SIESTA 5.4.2 was used to calculate the Fermi velocity, density of states near the Fermi level and lattice parameter a of 7 crystals with the bcc structure with RPBE, and the results were entered in the table.

```
crystal,mean Fermi velocity (×10⁵ m/s),DOS within 0.2 eV of the Fermi level (states/eV per atom),a (Å)
Ta,5.787,1.36,3.341
W,7.936,0.44,3.201
In,13.897,0.49,3.900
Nb,5.419,1.57,3.333
Na,11.216,0.45,4.257
Li,8.486,0.48,3.458
Ti,2.831,2.43,3.290
```

The table showed a tendency for crystals of higher density of states near the Fermi level to have a lower Fermi velocity. An exception was In: its density of states near the Fermi level of 0.49 states/eV per atom was higher than the 0.44 states/eV per atom of W, yet its Fermi velocity, 13.897 ×10⁵ m/s, was higher than that of W, 7.936 ×10⁵ m/s. Of the crystals listed, Ti had the highest density of states near the Fermi level, 2.43 states/eV per atom, and W had the lowest density of states near the Fermi level, 0.44 states/eV per atom.